Calculations with PBEsol+D3(BJ) in GPAW 26.7.0 yield the band gaps for 7 crystals of space group P3m1 that contain tellurium. These values make up the table. A separate relaxation with r2SCAN supplied the crystal structures. The mean atomic mass in the table comes from the chemical formula, not from the calculations.

| crystal | mean atomic mass (u) | band gap (eV) |
|---|---|---|
| LiAlTe2 | 72.3 | 0.70 |
| MgCdTeS | 74.1 | 0.52 |
| LiInTe2 | 94.2 | 0.44 |
| Zn5SnTe6 | 100.9 | 0.30 |
| Zn5HgTe6 | 107.8 | 0.41 |
| Zn5PbTe6 | 108.3 | 0.48 |
| CdHgTeS | 118.2 | 0.00 |

The band gap is largest for LiAlTe2 (0.70 eV). It is smallest for CdHgTeS (0.00 eV). As a rule, a larger band gap goes with a lower mean atomic mass, though the rule need not hold for every pair. Compare Zn5PbTe6 with Zn5SnTe6. The band gap is 0.48 eV for Zn5PbTe6 and 0.30 eV for Zn5SnTe6. The mean atomic mass, however, is 108.3 u for Zn5PbTe6 and 100.9 u for Zn5SnTe6, so it is higher for Zn5PbTe6.

Band gaps calculated with PBEsol+D3(BJ) are usually smaller than measured ones.